### Maximum zone-centre phonon frequency without LO shift, volume per atom and formation energy for a set of crystals that contain bismuth

In this table, 11 crystals that contain bismuth appear with their maximum zone-centre phonon frequency without LO shift, volume per atom and formation energy. None of the numbers were measured. All were calculated with PBE+D3(BJ) in the unnamed code.

| crystal | structure | max. phonon at Γ, no LO shift (cm⁻¹) | volume per atom (Å³) | formation energy (eV/atom) |
|---|---|---|---|---|
| Bi4Te2Se | R-3m | 140.28 | 32.45 | -0.22 |
| Bi2Te3 | R-3m | 140.62 | 33.65 | -0.23 |
| BiSbTe2Se | P2_1/m | 170.20 | 30.97 | -0.22 |
| BiSbSe3 | C2/m | 193.34 | 27.26 | -0.33 |
| LiBiBr2Cl2 | Cmmm | 263.13 | 28.30 | -1.29 |
| Bi2SI2O | P-4m2 | 331.10 | 26.72 | -0.74 |
| SrBiS2F | P4/nmm | 370.58 | 22.56 | -1.92 |
| Bi4Se3O3 | C2 | 404.71 | 22.67 | -0.68 |
| Bi4Te3O3 | C2 | 409.33 | 25.97 | -0.52 |
| RuBiO3 | R-3 | 497.03 | 14.65 | -0.88 |
| VBiC2 | P6_3mc | 725.52 | 16.57 | 0.92 |

Crystals with a higher maximum zone-centre phonon frequency without LO shift mostly have a smaller volume per atom, though not every pair follows this. For Bi4Te3O3 and SrBiS2F the tendency is reversed: maximum zone-centre phonon frequency without LO shift 409.33 cm⁻¹ against 370.58 cm⁻¹, volume per atom 25.97 Å³ against 22.56 Å³, so Bi4Te3O3 has the higher maximum zone-centre phonon frequency without LO shift but the larger volume per atom. A mean volume per atom of 30.76 Å³ is found for the 4 crystals that contain tellurium, and one of 22.68 Å³ for all others. The largest volume per atom in the table belongs to Bi2Te3, at 33.65 Å³, and the smallest to RuBiO3, at 14.65 Å³.